Calculated with PBEsol in VASP 6.6.1, the density of states near the Fermi level, elastic constant C11 and mean nearest-neighbour distance of 7 crystals of space group P-3m1 that contain platinum are set out below.

| crystal | DOS within 0.2 eV of the Fermi level (states/eV per atom) | C11 (GPa) | mean nearest-neighbour distance (Å) |
|---|---|---|---|
| Al3Pt2 | 0.173 | 265 | 2.512 |
| Cu2Pt3 | 1.435 | 252 | 2.481 |
| Ga3Pt2 | 0.227 | 200 | 2.524 |
| PdPtSn2 | 0.405 | 164 | 2.728 |
| PdPtTe2 | 0.514 | 160 | 2.779 |
| PdPtSe2 | 0.509 | 153 | 2.617 |
| CuPtSb2 | 0.348 | 149 | 2.668 |

- Crystals with a larger mean nearest-neighbour distance tend to have a lower elastic constant C11.
- The tendency does not hold for PdPtSn2 and PdPtSe2. Here the crystal with the larger mean nearest-neighbour distance, PdPtSn2 (2.728 Å against 2.617 Å), has the higher elastic constant C11 (164 GPa against 153 GPa).
- The values of elastic constant C11 span the interval between CuPtSb2, with 149 GPa, and Al3Pt2, with 265 GPa.